Listed below are 7 crystals of space group P2, each with its maximum zone-centre phonon frequency without LO shift and bulk modulus, all calculated with PBE as implemented in VASP.

| crystal | max. phonon at Γ, no LO shift (cm⁻¹) | bulk modulus (GPa) |
|---|---|---|
| Te5Se | 162.7 | 19.25 |
| MgZnW2O8 | 872.3 | 135.77 |
| SnSiO4 | 1039.2 | 24.88 |
| SiGe2SnO8 | 774.4 | 214.57 |
| Zr3HfO8 | 748.1 | 165.70 |
| HfSiGe2O8 | 801.3 | 217.75 |
| SiGe2PbO8 | 770.8 | 182.13 |

The maximum zone-centre phonon frequency without LO shift is highest for SnSiO4, at 1039.2 cm⁻¹, and lowest for Te5Se, at 162.7 cm⁻¹. In these data, knowledge of the maximum zone-centre phonon frequency without LO shift gives little indication of the bulk modulus. The mean maximum zone-centre phonon frequency without LO shift is 846.4 cm⁻¹ among the 4 crystals that contain silicon and 594.4 cm⁻¹ among those that do not.